We calculated the density, mean nearest-neighbour distance and density of states near the Fermi level of 12 crystals that contain rhodium with r2SCAN, using GPAW, and collect the results in the table below.

\begin{tabular}{lrrr}
\hline
crystal & density (g/cm³) & mean nearest-neighbour distance (Å) & DOS within 0.2 eV of the Fermi level (states/eV per atom) \\
\hline
RhIr (Pmmm) & 17.40 & 2.709 & 1.08 \\
HfRh3 (Cu3Au type) & 13.33 & 2.779 & 0.81 \\
Rh6WMo (P-6m2) & 13.12 & 2.691 & 0.79 \\
Al2PtRh (P4/mmm) & 10.48 & 2.619 & 0.39 \\
RhTe (rock salt) & 9.44 & 2.727 & 0.82 \\
BaRh2 (cubic Laves) & 9.19 & 2.960 & 1.14 \\
Al5CoRh4 (P4/m) & 7.74 & 2.535 & 0.28 \\
Rh3Si2Se2 (R-3m) & 7.60 & 2.449 & 0.42 \\
YRh2Si2 (I4/mmm) & 7.13 & 2.537 & 0.42 \\
LaRhSi3 (I4mm) & 5.98 & 2.544 & 0.34 \\
Al5Ni2Cu2Rh (Cm) & 5.88 & 2.427 & 0.35 \\
Al3CuRh (P-3m1) & 5.42 & 2.480 & 0.24 \\
\hline
\end{tabular}

In general, the density of states near the Fermi level increases with the mean nearest-neighbour distance, so that a larger mean nearest-neighbour distance mostly goes along with a higher density of states near the Fermi level. For LaRhSi3 and Rh3Si2Se2 the trend is reversed: LaRhSi3 has the larger mean nearest-neighbour distance of the two (2.544 Å against 2.449 Å), while its density of states near the Fermi level is lower (0.34 states/eV per atom against 0.42 states/eV per atom). A similar inversion also appears for HfRh3 relative to RhIr: its mean nearest-neighbour distance is larger (2.779 Å against 2.709 Å), while its density of states near the Fermi level of 0.81 states/eV per atom is lower than the value of 1.08 states/eV per atom obtained for RhIr. With a density of states near the Fermi level of 1.14 states/eV per atom, BaRh2 stands at the upper end of the range, while Al3CuRh, at 0.24 states/eV per atom, marks the lower end.